# Results for crystals that contain oxygen: electronic permittivity, mean nearest-neighbour distance, static permittivity and minimum optical phonon frequency

We calculated electronic permittivity, mean nearest-neighbour distance, static permittivity and minimum optical phonon frequency for 9 crystals that contain oxygen with LDA. VASP 6.6.1 was used for all runs. The results are listed below.

| crystal | structure | electronic relative permittivity | mean nearest-neighbour distance (Å) | static relative permittivity | min. optical phonon at Γ (cm⁻¹) |
|---|---|---|---|---|---|
| Li2HfMoO6 | R-3 | 6.19 | 1.93 | 74 | 110.4 |
| Mg4ZnO5 | Immm | 3.45 | 2.08 | 11 | 146.4 |
| Sc2ZnO4 | spinel | 4.57 | 2.02 | 16 | 109.8 |
| YScO3 | P3m1 | 4.85 | 2.14 | 20 | 165.5 |
| BPO4 | P3_121 | 2.85 | 1.47 | 6 | 88.8 |
| Li2SO3 | Cc | 2.93 | 1.66 | 7 | 106.0 |
| SiPbO3 | cubic perovskite | 5.91 | 1.99 | 54 | 150.0 |
| MgZn2O3 | Imm2 | 4.04 | 1.95 | 8 | 120.7 |
| SiO2 | fluorite | 4.24 | 1.96 | 33 | 297.7 |

The largest mean nearest-neighbour distance is found for YScO3, with 2.14 Å. The smallest is found for BPO4, with 1.47 Å. In most cases, the crystal with the larger mean nearest-neighbour distance also has the higher minimum optical phonon frequency. An exception: Mg4ZnO5 has a larger mean nearest-neighbour distance than SiO2 (2.08 Å against 1.96 Å), yet its minimum optical phonon frequency of 146.4 cm⁻¹ is lower than the 297.7 cm⁻¹ of SiO2. Compare MgZn2O3 (mean nearest-neighbour distance 1.95 Å, minimum optical phonon frequency 120.7 cm⁻¹) with SiO2 (mean nearest-neighbour distance 1.96 Å, minimum optical phonon frequency 297.7 cm⁻¹). The mean nearest-neighbour distances are close, the minimum optical phonon frequencies clearly differ.